## Crystals of space group Immm: density, mean nearest-neighbour distance and formation energy

Values of density, mean nearest-neighbour distance and formation energy were computed with SevenNet-l3i5 in SevenNet 0.13.0 for 11 crystals of space group Immm. They are listed below. The mean atomic mass given in the table is obtained from the formula, not from the calculations.

| crystal | density (g/cm³) | mean nearest-neighbour distance (Å) | formation energy (eV/atom) | mean atomic mass (u) |
|---|---|---|---|---|
| Au4Pt | 18.69 | 2.8725 | 0.029 | 196.6 |
| Pd3Pt2 | 15.19 | 2.7756 | -0.044 | 141.9 |
| Ni2Mo | 9.51 | 2.5581 | -0.108 | 71.1 |
| Y2InN3 | 6.48 | 2.3960 | -1.054 | 55.8 |
| Hf3CN2 | 13.31 | 2.2700 | -1.574 | 95.9 |
| Zr2TiN3 | 6.59 | 2.2169 | -1.681 | 45.4 |
| Hf3Ti2N5 | 10.61 | 2.2129 | -1.765 | 70.1 |
| Zr2VN3 | 6.78 | 2.1772 | -1.411 | 45.9 |
| GaSnF5 | 4.12 | 1.9765 | -2.492 | 40.5 |
| Hf3SiO8 | 8.33 | 1.9277 | -3.207 | 57.6 |
| Si3GeO8 | 4.69 | 1.7868 | -2.345 | 23.7 |

The mean nearest-neighbour distance is largest for Au4Pt (2.8725 Å) and smallest for Si3GeO8 (1.7868 Å). For most crystals in the table, a higher formation energy corresponds to a larger mean nearest-neighbour distance. One exception is Zr2VN3. Its formation energy is higher than that of Zr2TiN3 (-1.411 eV/atom against -1.681 eV/atom), but its mean nearest-neighbour distance, 2.1772 Å, is smaller than that of Zr2TiN3, 2.2169 Å.